Table of band gap and electron affinity for sheets that contain tellurium

For 11 sheets that contain tellurium, the band gap and electron affinity were calculated with r2SCAN in VASP and are given below. Geometries were taken from a prior relaxation with r2SCAN+rVV10.

```
crystal             form  band gap (eV)  electron affinity (eV)
Sb4Te3Se3       2 layers           0.34                     4.7
SnSb2Te4        2 layers           0.55                     4.2
GeSnSb4Te8  single layer           0.62                     4.2
SnBiSbTe4       2 layers           0.63                     4.3
PbSb2Te4        2 layers           0.64                     4.2
GeSnBi4Te8      2 layers           0.83                     4.2
GeBi2Te4        2 layers           0.89                     4.2
SnTe        single layer           0.95                     3.2
WTe2        single layer           1.16                     3.7
MoTe4Br         2 layers           1.17                     4.0
WMoTe4      single layer           1.17                     3.8
```

The electron affinity ranges from 3.2 eV for SnTe to 4.7 eV for Sb4Te3Se3. Crystals with a larger electron affinity tend to have a smaller band gap. MoTe4Br and SnTe do not follow this: MoTe4Br has the larger electron affinity (4.0 eV against 3.2 eV), but its band gap is larger (1.17 eV against 0.95 eV). Splitting the table into the 5 crystals that contain antimony and the rest gives mean electron affinities of 4.3 eV and 3.9 eV.